# Distance to the site's neighbours, substitution energy and change in volume per atom in a set of point defects in crystals that contain magnesium

Listed here are 14 point defects in crystals that contain magnesium together with their distance to the site's neighbours, substitution energy and change in volume per atom, each value having been calculated at the PET-OMat-S level in UPET.

\begin{tabular}{lrrrrr}
\hline
crystal & crystal structure & defect & mean distance to neighbours (Å) & substitution energy (eV) & change in volume (\%) \\
\hline
CaMgF4 & P4/mmm & Bi-doped, cell of 24 atoms & 2.4922 & 7.421 & 3.97 \\
Mg2ZnO3 & P-3m1 & Bi-doped, cell of 48 atoms & 2.3170 & 7.078 & 4.73 \\
MgAl2O4 & R3m & Si-doped, cell of 28 atoms & 1.9207 & 3.706 & 1.85 \\
MgSiO3 & R32 & Ga-doped, cell of 40 atoms & 2.0126 & 3.217 & 2.64 \\
MgZnSn2O6 & R3 & Bi-doped, cell of 40 atoms & 2.2548 & 2.640 & 1.69 \\
MgPbSe2 & R-3m & Ag-doped, cell of 28 atoms & 2.8914 & 2.376 & 0.31 \\
MgSe & zinc blende & Mn-doped, cell of 54 atoms & 2.5537 & 1.663 & -0.23 \\
Mg2PCl & R3m & Te-doped, +1.2\% biaxial strain in the (0001) plane, cell of 28 atoms & 2.8234 & 1.455 & 4.65 \\
MgCd3Te4 & R3m & In-doped, cell of 32 atoms & 2.8887 & 0.501 & 0.67 \\
MgCdSn2P4 & I-4 & In-doped, cell of 32 atoms & 2.6047 & 0.005 & 0.26 \\
MgCuBi & half-Heusler & Ge-doped, cell of 24 atoms & 2.5821 & -0.036 & -2.78 \\
LiMg7 & P-6m2 & Zn-doped, cell of 32 atoms & 3.1174 & -0.039 & -1.41 \\
MgZn2HgSe4 & Pmm2 & Cl-doped, cell of 32 atoms & 2.8424 & -0.331 & 0.85 \\
MgCdSeS & P3m1 & Li-doped, cell of 36 atoms & 2.5164 & -0.588 & -1.02 \\
\hline
\end{tabular}

The change in volume per atom is largest for Bi-doped Mg2ZnO3, with 4.73 %, and smallest for Ge-doped MgCuBi, with -2.78 %. A larger change in volume per atom is usually accompanied by a higher substitution energy in this table. Not every crystal fits. Cl-doped MgZn2HgSe4 has a larger change in volume per atom than Mn-doped MgSe (0.85 % against -0.23 %), but a lower substitution energy (-0.331 eV against 1.663 eV). The same irregularity appears in the comparison of Te-doped Mg2PCl with Si-doped MgAl2O4, where Te-doped Mg2PCl combines the larger change in volume per atom (4.65 %, against 1.85 %) with a substitution energy that is lower (1.455 eV, against 3.706 eV). Those 4 crystals in the table that contain oxygen average 2.73 % in change in volume per atom, while the others average 0.53 %. All defects considered are neutral, with energies given for atoms exchanged with the pure elements.